## Calculated density and mean nearest-neighbour distance for crystals of two elements

Here we list density and mean nearest-neighbour distance for 18 crystals of two elements. The calculations used r2SCAN and were run in VASP. Mean atomic mass comes from the chemical formula, not from the calculations.

```
crystal     structure  density (g/cm³)  mean nearest-neighbour distance (Å)  mean atomic mass (u)
Ta3Pt           Pm-3n           17.743                                 2.66                   184
Fe3Pb            P4mm           10.289                                 2.68                    94
MoSn            P2_13            9.612                                 2.68                   107
SrPb3      Cu3Au type            9.389                                 3.54                   177
V3Pb         P6_3/mmc            9.289                                 2.59                    90
GaMo             Cmcm            9.142                                 2.59                    83
HfSi2            Fddd            8.137                                 2.63                    78
Co2C             Pnnm            8.064                                 1.89                    43
Cr2C           I4/mcm            7.236                                 2.12                    39
YCd         CsCl type            6.402                                 3.24                   101
HfS2            Fd-3m            5.851                                 2.54                    81
SiSn5            P3m1            5.285                                 2.72                   104
Si9Sn7           P3m1            4.284                                 2.53                    68
Ba2Si    antifluorite            3.880                                 3.48                   101
Si3Sn             R3m            3.589                                 2.41                    51
SnF3            Fm-3m            3.536                                 2.03                    44
KP2       cubic Laves            2.777                                 2.93                    34
Si11Ge          P-4m2            2.598                                 2.36                    32
```

The table shows a trend. Where the mean nearest-neighbour distance is larger, the mean atomic mass is mostly higher. KP2 is an exception. Its mean nearest-neighbour distance is larger than that of HfS2 (2.93 Å against 2.54 Å). Yet its mean atomic mass is lower: 34 u against 81 u. YCd and Ta3Pt are another exception. YCd has the larger mean nearest-neighbour distance (3.24 Å against 2.66 Å), but its mean atomic mass is lower: 101 u against 184 u. The mean nearest-neighbour distance is largest for SrPb3 and smallest for Co2C. The values are 3.54 Å and 1.89 Å. Compare Ta3Pt (mean nearest-neighbour distance 2.66 Å, mean atomic mass 184 u) with Fe3Pb (mean nearest-neighbour distance 2.68 Å, mean atomic mass 94 u). The mean nearest-neighbour distance is close, the mean atomic mass is clearly different.